Films with (100) faces: mean nearest-neighbour distance and surface energy

The table lists the mean nearest-neighbour distance and surface energy of 8 films with (100) faces. All values were calculated with PET-OMAD-S in UPET.

```
crystal         crystal structure    film  mean nearest-neighbour distance (Å)  surface energy (J/m²)
MgZn2Te3(100)                Imm2   4.4 Å                                 2.59                    0.3
Cd5Se2S3(100)               I-4m2   4.2 Å                                 2.48                    0.3
Al3As2P(100)                I-4m2   4.0 Å                                 2.36                    0.7
FeTeSe(100)                Pmn2_1   5.6 Å                                 2.28                    1.1
RuWO4(100)                   Cmmm  10.2 Å                                 1.92                    1.6
TiTaSi3Ge(100)                 C2   6.4 Å                                 2.55                    2.1
RuB2(100)                    Pmmn   4.3 Å                                 1.85                    2.9
W3Mo2(100)                   C2/m  12.8 Å                                 2.63                    3.6
```

The data give no sign of a systematic connection between surface energy and mean nearest-neighbour distance. Of all crystals listed, W3Mo2(100) has the largest mean nearest-neighbour distance (2.63 Å). RuB2(100) has the smallest mean nearest-neighbour distance (1.85 Å).